So we have 6 germanium vacancies in crystals that contain germanium. For each, the table shows the maximum shift of a host atom and outward shift of the neighbours, calculated with Tersoff. The code was LAMMPS.

| crystal | crystal structure | defect | max. shift of a host atom (Å) | mean outward shift of neighbours (Å) |
|---|---|---|---|---|
| SiGe | Cm | Ge vacancy (site 3 of 4), cell of 31 atoms | 2.6 | -0.67 |
| SiGe3 | P3m1 | Ge vacancy (site 5 of 9), cell of 35 atoms | 2.5 | -0.63 |
| Si3Ge2 | R-3m | Ge vacancy (site 2 of 2), cell of 29 atoms | 0.6 | -0.13 |
| Si7Ge | Pm | Ge vacancy (site 2 of 2), cell of 31 atoms | 0.2 | 0.17 |
| SiGe4 | I-4m2 | Ge vacancy (site 2 of 5), cell of 49 atoms | 0.2 | 0.15 |
| Si7Ge9 | Pm | Ge vacancy (site 8 of 9), cell of 31 atoms | 0.1 | 0.09 |

For the maximum shift of a host atom, the two ends are the Ge vacancy in SiGe at 2.6 Å and the Ge vacancy in Si7Ge9 at 0.1 Å. Now compare the outward shift of the neighbours with the maximum shift of a host atom. A larger outward shift of the neighbours mostly comes with a smaller maximum shift of a host atom. But look at the Ge vacancy in Si7Ge and the Ge vacancy in Si7Ge9. The Ge vacancy in Si7Ge has the larger outward shift of the neighbours, 0.17 Å against 0.09 Å. Yet its maximum shift of a host atom is larger: 0.2 Å against 0.1 Å.